The table below lists the work function, density of states near the Fermi level and surface energy of 10 films with (001) faces that contain tantalum, all calculated with PBEsol in Quantum ESPRESSO 7.5.

\begin{tabular}{lrrrrr}
\hline
crystal & crystal structure & film & work function (eV) & DOS within 0.2 eV of the Fermi level (states/eV per atom) & surface energy (J/m²) \\
\hline
TiTaSi4(001) & P2/c & 8.3 Å & 4.30 & 0.531 & 2.693 \\
TaSb2(001) & C2/m & 7.1 Å & 4.72 & 0.673 & 1.822 \\
Ta3Si4Ge2(001) & C222 & 13.2 Å & 4.27 & 0.607 & 2.626 \\
Ta(001) & bcc & 6.6 Å & 3.93 & 1.255 & 3.035 \\
Ta2NbGe6(001) & C222 & 13.5 Å & 4.42 & 0.644 & 2.042 \\
Zr2TaC3(001) & I4/mmm & 20.6 Å & 3.42 & 0.227 & 1.722 \\
Zr2TaC2N(001) & I4/mmm & 13.7 Å & 3.12 & 0.341 & 1.875 \\
Ta2NbSi3Ge3(001) & C2 & 13.3 Å & 4.49 & 0.517 & 2.291 \\
Ta2MoSi6(001) & C222 & 6.5 Å & 4.10 & 0.829 & 2.540 \\
Ta2WSi6(001) & C222 & 6.5 Å & 4.13 & 0.779 & 2.506 \\
\hline
\end{tabular}

In this table the density of states near the Fermi level and the work function show no clear relation to each other. If we separate out the 3 crystals that contain germanium, their mean work function is 4.39 eV, against 3.96 eV for the remainder of the table. TaSb2(001) shows the largest work function in this set, 4.72 eV, and Zr2TaC2N(001) the smallest, 3.12 eV.